## Density of states near the Fermi level and substitution energy across point defects in crystals that contain beryllium

We report density of states near the Fermi level and substitution energy of 11 point defects in crystals that contain beryllium, all computed with PBEsol using VASP.

| crystal | crystal structure | defect | DOS within 0.4 eV of the Fermi level (states/eV per atom) | substitution energy (eV) |
|---|---|---|---|---|
| BeGeAs2 | R3m | Ga-doped, cell of 28 atoms | 0.13 | -0.28 |
| Be2Si2As3P | Pm | Sb-doped, cell of 32 atoms | 0.11 | 1.18 |
| YTaBe2Si2 | P-3m1 | Lu-doped, cell of 24 atoms | 0.21 | 0.16 |
| CaBe2Ge2 | P4/nmm | Ga-doped, cell of 30 atoms | 0.17 | 0.57 |
| HfBe2 | P6/mmm | Li-doped, cell of 36 atoms | 0.60 | 1.73 |
| MnBe2Co | Heusler | Ni-doped, cell of 32 atoms | 0.42 | -0.25 |
| TaBe2 | cubic Laves | Mo-doped, cell of 24 atoms | 0.60 | -0.48 |
| ZrBeB | P-6m2 | Ti-doped, cell of 24 atoms | 0.44 | 0.44 |
| Be4GaRe | F-43m | Al-doped, cell of 24 atoms | 0.48 | -0.80 |
| Ta3BeGa | Cmmm | Al-doped, cell of 30 atoms | 0.52 | 0.36 |
| BeAuSb | P6_3mc | Hg-doped, cell of 24 atoms | 0.22 | 1.02 |

Across the table, the substitution energy gives little indication of the density of states near the Fermi level.